# Crystals that contain oxygen: net spin moments per atom

Calculations with PBEsol in VASP supplied the net spin moments per atom for the 8 crystals that contain oxygen listed here. Unlike the other columns, the mean atomic mass was not calculated but derived from each formula.

| crystal | structure | mean atomic mass (u) | net moment per atom (μB) |
|---|---|---|---|
| MnFeC2O6 | R32 | 23.08 | 0.90 |
| VO2 | Imma | 27.65 | 0.33 |
| Ti2CoO4 | spinel | 31.24 | 0.20 |
| Co5CuO8 | F-43m | 34.73 | 0.27 |
| NiAsO3 | R3c | 36.32 | 0.35 |
| MnNi3O4 | P2/m | 36.88 | 0.00 |
| CeCoO3 | R-3c | 49.41 | 0.20 |
| ZnCd2CuO4 | P3m1 | 52.22 | 0.07 |

The largest net spin moment per atom in the table belongs to MnFeC2O6 (0.90 μB), the smallest to MnNi3O4 (0.00 μB). The table points to an inverse tendency: the mean atomic mass mostly declines as the net spin moment per atom grows. The tendency does not hold everywhere. For NiAsO3, the net spin moment per atom is 0.35 μB, above the 0.20 μB of Ti2CoO4, but the mean atomic mass of NiAsO3, 36.32 u, is higher than that of Ti2CoO4, 31.24 u.